For 10 crystals that contain lithium, we report the band gap and volume per atom as obtained from calculations with MS-B86bl, run in VASP. Unlike the other columns, the mean atomic mass is not calculated in these runs. It is derived from the formula alone.

| crystal | structure | mean atomic mass (u) | band gap (eV) | volume per atom (Å³) |
|---|---|---|---|---|
| LiAlO2 | I-42d | 16 | 5.481 | 10.387 |
| LiNbO3 | R3c | 30 | 3.909 | 10.911 |
| LiNbS3 | R3c | 39 | 1.088 | 19.989 |
| LiAlS2 | I-42d | 25 | 4.146 | 20.360 |
| LiInSe2 | I4_1/amd | 70 | 0.737 | 22.574 |
| Li2InSbSe4 | I-4m2 | 71 | 0.000 | 22.653 |
| LiNbSe3 | R3c | 67 | 0.855 | 22.819 |
| LiSbSe2 | I4_1/amd | 72 | 0.000 | 23.329 |
| LiAlSe2 | I-42d | 48 | 3.604 | 23.954 |
| LiAlTe2 | I-42d | 72 | 2.830 | 31.095 |

A higher mean atomic mass mostly goes together with a smaller band gap in this set, with some exceptions. An example that runs the other way is LiAlTe2, whose mean atomic mass of 72 u is higher than the 70 u of LiInSe2, while its band gap, 2.830 eV, is larger than the 0.737 eV found for LiInSe2.

Although the mean atomic mass of Li2InSbSe4 is close to that of LiAlTe2, at 71 u compared with 72 u, the two crystals have clearly different band gaps, 0.000 eV for Li2InSbSe4 and 2.830 eV for LiAlTe2. Splitting the table into the 4 crystals that contain aluminium and all others gives mean band gaps of 4.015 eV and 1.098 eV, respectively. The band gap decreases throughout the series LiNbO3 3.909 eV, LiNbS3 1.088 eV, LiNbSe3 0.855 eV, in which only one element changes, going down its group.